This table collects calculated values of mean nearest-neighbour distances for 12 crystals of three elements. The calculations used SevenNet-l3i5 as implemented in SevenNet 0.13.0. The formula alone fixes the mean atomic mass listed in the table.

| crystal | structure | mean atomic mass (u) | mean nearest-neighbour distance (Å) |
|---|---|---|---|
| SrZn2Ge2 | I4/mmm | 73 | 2.758 |
| GeSiC2 | I-42d | 31 | 1.923 |
| NaAuO | Cmme | 79 | 2.098 |
| LiMoN2 | R3m | 33 | 2.093 |
| W2MoSi6 | C222 | 70 | 2.562 |
| YGa3O6 | R3 | 39 | 1.985 |
| HgGeO3 | R32 | 64 | 2.016 |
| SiGe3O8 | P2/m | 31 | 1.852 |
| Na2PbO2 | C2/c | 57 | 2.211 |
| ScRh3C | Pm-3m | 73 | 2.223 |
| Si6Ge5Sn | P31m | 54 | 2.438 |
| ZnSiN2 | P3m1 | 30 | 1.791 |

Among these crystals, SrZn2Ge2 reaches the largest mean nearest-neighbour distance. The crystal with the smallest mean nearest-neighbour distance is ZnSiN2. Where the mean nearest-neighbour distance is larger, the mean atomic mass is usually higher too. Compare W2MoSi6 with NaAuO. The mean nearest-neighbour distance is 2.562 Å for W2MoSi6 and 2.098 Å for NaAuO. The mean atomic mass, however, is 70 u for W2MoSi6 and 79 u for NaAuO, so it is lower for W2MoSi6. A further exception appears when Si6Ge5Sn is compared with HgGeO3. Here Si6Ge5Sn shows the larger mean nearest-neighbour distance (2.438 Å against 2.016 Å). Yet its mean atomic mass of 54 u is lower than the 64 u found for HgGeO3. Similar mean nearest-neighbour distances need not mean similar mean atomic masses. For NaAuO and LiMoN2 the mean nearest-neighbour distance is 2.098 Å and 2.093 Å, while the mean atomic mass is 79 u and 33 u.